We look at 12 crystals of three elements. The table gives their volume per atom and density. The values were calculated in SevenNet 0.13.0 with SevenNet-0. Unlike the other values, the mean atomic mass follows directly from the formula.

```
crystal            mean atomic mass (u)  volume per atom (Å³)  density (g/cm³)
TaAlO4 (P-42_1m)                  45.32                 10.99             6.85
HfTaC2 (P2/m)                     95.87                 11.81            13.47
ZnPt3O4 (Pm-3n)                   89.33                 12.25            12.11
LaScO3 (R-3c)                     46.37                 13.57             5.67
Nb2GeC (P6_3/mmc)                 67.61                 14.61             7.69
AlPO4 (P2_1)                      20.33                 16.28             2.07
InPt6Bi (P4/mmm)                 186.78                 17.42            17.80
HfPtS4 (P-4m2)                    83.64                 19.20             7.23
CsClO3 (R3m)                      43.27                 21.37             3.36
Ga2SbAs (R3m)                     84.03                 26.78             5.21
Mg3BiAs (Pmm2)                    71.36                 27.74             4.27
CsFeS2 (Immm)                     63.22                 29.48             3.56
```

Of all the crystals, InPt6Bi has the highest density. It is 17.80 g/cm³. At the other end stands AlPO4, with 2.07 g/cm³. Crystals with a higher density mostly have a higher mean atomic mass as well. Not every pair follows the trend. Take TaAlO4 and Mg3BiAs, with a density of 6.85 g/cm³ and 4.27 g/cm³. The mean atomic mass values are 45.32 u and 71.36 u. So the mean atomic mass of TaAlO4 is lower, against the trend. Density equals mean atomic mass divided by volume per atom. For Mg3BiAs the volume per atom is 27.74 Å³. For TaAlO4 it is 10.99 Å³. This difference outweighs the heavier atoms of Mg3BiAs, and so Mg3BiAs is less dense. Compare Nb2GeC and Ga2SbAs as well. The density is 7.69 g/cm³ for Nb2GeC and 5.21 g/cm³ for Ga2SbAs. The higher density thus belongs to Nb2GeC. Even so, the mean atomic mass of Nb2GeC (67.61 u) is lower than that of Ga2SbAs (84.03 u). The heavier atoms of Ga2SbAs would raise its density. But its volume per atom is 26.78 Å³, compared with 14.61 Å³ for Nb2GeC. As density is mean atomic mass over volume per atom, the larger volume makes Ga2SbAs the less dense of the two. Now group the crystals. Those that contain platinum number 3. Their density averages 12.38 g/cm³, against 5.79 g/cm³ for the others.